This table covers 7 crystals that contain titanium. Its columns hold the elastic constant C12 and elastic constant C33, which we obtain from PET-OMat-S calculations in UPET 0.3.1.

\begin{tabular}{lrrr}
\hline
crystal & structure & C12 (GPa) & C33 (GPa) \\
\hline
TiVMo2N4 & P-6m2 & 196.9 & 701.4 \\
ZrTi3Nb2N6 & P3m1 & 155.2 & 394.8 \\
HfTiB2 & P4/mmm & 211.1 & 380.0 \\
TiNi9Mo2 & R3m & 164.0 & 335.7 \\
TiCrSiC3 & P3m1 & 114.9 & 275.2 \\
ZrTiInC & P-6m2 & 64.7 & 221.2 \\
TiNbH4 & R-3m & 121.7 & 209.9 \\
\hline
\end{tabular}

The elastic constant C12 and the elastic constant C33 mostly go up together in this table. The tendency fails for HfTiB2 against TiVMo2N4: the elastic constant C12 of HfTiB2 is higher (211.1 GPa versus 196.9 GPa), and still its elastic constant C33 is lower (380.0 GPa versus 701.4 GPa). The elastic constant C12 is highest for HfTiB2 and lowest for ZrTiInC: 211.1 GPa against 64.7 GPa.